Below are 13 aluminium-doped crystals with their density of states near the Fermi level and substitution energy. All values were calculated in Quantum ESPRESSO at the PBEsol level.

\begin{tabular}{lrrrr}
\hline
crystal & crystal structure & defect & DOS within 0.4 eV of the Fermi level (states/eV per atom) & substitution energy (eV) \\
\hline
LaB6 & Pm-3m & Al-doped, cell of 28 atoms & 0.133 & 3.76 \\
CoNiSi4 & R-3m & Al-doped, cell of 24 atoms & 0.224 & 0.09 \\
NiSi2 & fluorite & Al-doped, cell of 24 atoms & 0.248 & -0.58 \\
TaW3Si8 & Cmmm & Al-doped, cell of 36 atoms & 0.248 & 0.37 \\
TiN & rock salt & Al-doped, cell of 32 atoms & 0.371 & 1.70 \\
WSiC2 & P6\_3mc & Al-doped, cell of 32 atoms & 0.391 & 0.34 \\
CoSi2 & I4/mmm & Al-doped, −0.8\% biaxial strain in the (001) plane, cell of 24 atoms & 0.392 & 0.40 \\
Nb5Si3 & I4/mcm & Al-doped, cell of 32 atoms & 0.398 & 1.05 \\
MnTe & NiAs type & Al-doped, cell of 36 atoms & 0.427 & 0.07 \\
TiNiSi4 & R-3m & Al-doped, cell of 24 atoms & 0.485 & 3.28 \\
MnNi2Sb & Heusler & Al-doped, cell of 32 atoms & 0.532 & 1.25 \\
Ba3LiN & P6\_3/mmc & Al-doped, cell of 30 atoms & 0.792 & 0.02 \\
ZrCo2 & cubic Laves & Al-doped, cell of 24 atoms & 1.205 & -0.56 \\
\hline
\end{tabular}

No clear trend links the density of states near the Fermi level to the substitution energy here. Range of density of states near the Fermi level: from 0.133 states/eV per atom for Al-doped LaB6 up to 1.205 states/eV per atom for Al-doped ZrCo2.

Neutral defects only, with energies taken relative to the pure elements as the source and sink of atoms.